For 14 films with (001) faces, ionisation energy and mean nearest-neighbour distance were calculated with PBE, using GPAW 26.7.0.

```
crystal       crystal structure    film  ionisation energy (eV)  mean nearest-neighbour distance (Å)
SrCaGe(001)                Pnma  13.8 Å                   2.545                                 3.09
AgBr(001)             rock salt   8.8 Å                   5.482                                 2.88
GaSb(001)                  Pa-3   3.8 Å                   5.166                                 2.65
GaAs(001)                  Pa-3   3.5 Å                   5.486                                 2.45
MgO(001)              rock salt   4.2 Å                   5.273                                 2.13
Mg2ZnO3(001)               Immm  18.1 Å                   4.402                                 2.09
AlN(001)              rock salt   6.1 Å                   4.891                                 2.02
SnO2(001)                rutile   9.7 Å                   6.549                                 2.02
TiO2(001)              I4_1/amd   9.7 Å                   6.238                                 1.95
YNbO4(001)                 P2/c   5.3 Å                   7.256                                 1.92
GeO2(001)                rutile   7.3 Å                   7.029                                 1.86
MgTi2O5(001)               Cmcm  10.1 Å                   6.120                                 1.85
Al2O3(001)                 C2/m  22.0 Å                   6.563                                 1.80
MgC2(001)                I4/mmm   5.6 Å                   6.821                                 1.58
```

Crystals with a higher ionisation energy mostly have a smaller mean nearest-neighbour distance. An exception: AgBr(001) has a higher ionisation energy than Mg2ZnO3(001) (5.482 eV against 4.402 eV), while its mean nearest-neighbour distance is larger (2.88 Å against 2.09 Å). SrCaGe(001) has the largest mean nearest-neighbour distance in the table, 3.09 Å, and MgC2(001) the smallest, 1.58 Å.